## The density of states near the Fermi level, work function and mean nearest-neighbour distance of films with (11-20) faces that contain beryllium

This table brings together 6 films with (11-20) faces that contain beryllium and their density of states near the Fermi level, work function and mean nearest-neighbour distance. The numbers come from PBEsol calculations run in VASP.

```
crystal             crystal structure                    film  DOS within 0.2 eV of the Fermi level (states/eV per atom)  work function (eV)  mean nearest-neighbour distance (Å)
ZrBeB(11-20)                        –  8 Å, Be at the surface                                                       0.49               3.828                                2.082
Zr5Be3Ga2B5(11-20)                  –  8 Å, Ga at the surface                                                       0.50               4.495                                2.107
Mg2Zr5Be3B5(11-20)                  –  8 Å, Mg at the surface                                                       0.52               3.815                                2.107
Hf3Be2Sn5(11-20)                    –  8 Å, Be at the surface                                                       0.72               4.150                                2.796
Zr5Ti2Be3B5(11-20)                  –  8 Å, Ti at the surface                                                       0.72               3.633                                2.111
HfBe2(11-20)                   P6/mmm                  11.3 Å                                                       0.89               4.323                                2.317
```

A larger mean nearest-neighbour distance mostly goes with a higher density of states near the Fermi level here, although the trend is not strict. Not all crystals follow this pattern. The mean nearest-neighbour distance is larger for Hf3Be2Sn5(11-20) (2.796 Å) than for HfBe2(11-20) (2.317 Å), whereas the density of states near the Fermi level of Hf3Be2Sn5(11-20) (0.72 states/eV per atom) is lower than that of HfBe2(11-20) (0.89 states/eV per atom). No crystal here goes above the density of states near the Fermi level of HfBe2(11-20), which is 0.89 states/eV per atom, or below that of ZrBeB(11-20), which is 0.49 states/eV per atom.